Here are 6 crystals of space group P6_3/mmc. For each one we give the minimum direct gap and lattice parameter a, calculated with revPBE in GPAW.

```
crystal  minimum direct gap (eV)  a (Å)
NaBeAs                      1.32   3.86
NaNbS2                      1.36   3.44
Si                          0.99   3.87
CaGa2P2                     0.61   3.91
C                           4.95   2.52
LiBeAs                      1.89   3.80
```

Compare the lattice parameter a with the minimum direct gap. On the whole, a larger lattice parameter a comes with a smaller minimum direct gap. Compare LiBeAs with NaNbS2. The lattice parameter a is 3.80 Å for LiBeAs and 3.44 Å for NaNbS2. By the tendency, you would expect the opposite of what we find: the minimum direct gap of LiBeAs is larger, 1.89 eV against 1.36 eV. The largest minimum direct gap belongs to C (4.95 eV). The smallest minimum direct gap belongs to CaGa2P2 (0.61 eV).